### Computed distance to the site's neighbours, change in volume per atom, substitution energy and density of states near the Fermi level for a set of copper-doped crystals

In the table, 12 copper-doped crystals are listed together with their distance to the site's neighbours, change in volume per atom, substitution energy and density of states near the Fermi level, obtained from r2SCAN+rVV10 calculations performed in the unnamed plane-wave code.

| crystal | crystal structure | defect | mean distance to neighbours (Å) | change in volume (%) | substitution energy (eV) | DOS within 0.4 eV of the Fermi level (states/eV per atom) |
|---|---|---|---|---|---|---|
| ZrAg5 | P4/mmm | Cu-doped, cell of 24 atoms | 2.8998 | −1.14 | 0.24 | 0.473 |
| Nb3Pt | Pm-3n | Cu-doped, cell of 32 atoms | 2.8422 | −0.44 | 1.89 | 1.001 |
| TiCo2 | cubic Laves | Cu-doped, cell of 24 atoms | 2.3478 | 0.67 | 0.36 | 1.297 |
| Pd2Si | P-62m | Cu-doped, cell of 27 atoms | 2.4308 | −0.73 | 0.89 | 0.173 |
| SnO | P4/nmm | Cu-doped, cell of 32 atoms | 1.9376 | −0.26 | 1.79 | 0.083 |
| TiAg | P4/nmm | Cu-doped, cell of 32 atoms | 2.8523 | −0.95 | 0.22 | 0.502 |
| ThNi2B2C | I4/mmm | Cu-doped, cell of 30 atoms | 2.1593 | 0.60 | 0.73 | 0.481 |
| Ti3NbSi2Ge2 | Pm | Cu-doped, cell of 32 atoms | 2.7691 | −0.78 | 0.74 | 0.535 |
| SiTe2 | CdI2 type | Cu-doped, cell of 27 atoms | 2.6949 | −1.28 | 0.13 | 0.387 |
| Al4Ni3Rh | P4/mmm | Cu-doped, cell of 32 atoms | 2.4920 | 0.53 | 0.82 | 0.436 |
| Co5NiS8 | F-43m | Cu-doped, cell of 56 atoms | 2.2114 | 0.52 | 0.16 | 0.564 |
| Ru | fcc | Cu-doped, cell of 27 atoms | 2.6933 | −0.35 | 0.45 | 0.965 |

The changes in volume per atom roughly run against the distances to the site's neighbours, with the smaller changes in volume per atom found mostly among the crystals of larger distance to the site's neighbours. A counterexample is Cu-doped TiCo2, whose distance to the site's neighbours (2.3478 Å) is larger than that of Cu-doped SnO (1.9376 Å) but whose change in volume per atom (0.67 %) is larger than the value for Cu-doped SnO (−0.26 %).